**The effective electron mass and density of crystals of space group Pm from calculation**

The effective electron mass and density reported here for 12 crystals of space group Pm are calculated values. I obtained them with PBEsol, as implemented in VASP, and list them in the table.

```
crystal,electron mass (mₑ),density (g/cm³)
Al5SbAsP3,0.287,3.1
Al5Ga2InSb2As6,0.068,4.5
ZrHfGeSnO8,0.379,7.0
YAlN2,0.335,5.1
CdPbTe2O6,1.470,6.9
Zn8Cd2TeSeS8,0.136,4.7
Lu3YS3O3,0.699,7.1
Sc2Zn2AlGaO8,0.365,4.8
Na2TaNbO6,0.445,5.6
ZnCd4HgS6,0.094,5.3
HfSiGe2O8,0.398,6.8
Cd2SeS,0.081,5.3
```

Of the crystals in the table, Lu3YS3O3 has the highest density, 7.1 g/cm³, and Al5SbAsP3 has the lowest, 3.1 g/cm³. The effective electron mass and the density broadly go together in this table. A larger effective electron mass usually comes with a higher density.

The trend breaks down for Al5SbAsP3 relative to Cd2SeS. Its effective electron mass is larger, at 0.287 mₑ against 0.081 mₑ, but its density is lower, at 3.1 g/cm³ against 5.3 g/cm³. The comparison of Sc2Zn2AlGaO8 with ZnCd4HgS6 runs against the tendency too: the effective electron mass is larger for Sc2Zn2AlGaO8 (0.365 mₑ) than for ZnCd4HgS6 (0.094 mₑ), but the density of Sc2Zn2AlGaO8 (4.8 g/cm³) is lower than the 5.3 g/cm³ I calculate for ZnCd4HgS6. Of the crystals in the table, 4 contain aluminium. Their density averages 4.4 g/cm³, against 6.1 g/cm³ for all others.